Band gap, effective electron mass and effective hole mass for crystals that contain iodine

The table lists 7 crystals that contain iodine with their band gap, effective electron mass and effective hole mass. All values were calculated with PBE in PySCF. These calculations start from structures relaxed with PBEsol.

```
crystal,structure,band gap (eV),electron mass (mₑ),hole mass (mₑ)
CaI2,Pnnm,3.4,0.619,0.660
Cs2BaSnI6,P4/m,1.4,0.229,0.344
In2IBr,C2/m,0.9,0.208,0.241
InI,Cmcm,0.9,0.193,0.191
CsPbIBrCl,Pmmm,1.3,0.163,0.145
RbPbI2Br,P4/mmm,1.0,0.128,0.090
Cs2GePbI6,Fm-3m,0.7,0.108,0.064
```

The largest value of the band gap is 3.4 eV, for CaI2. The smallest is 0.7 eV, for Cs2GePbI6. A larger band gap tends to go with a larger effective hole mass. The rule does not hold for every pair. Against the trend, the effective hole mass of CsPbIBrCl is smaller than that of In2IBr, at 0.145 mₑ against 0.241 mₑ. This holds although the band gap of CsPbIBrCl is larger, at 1.3 eV against 0.9 eV.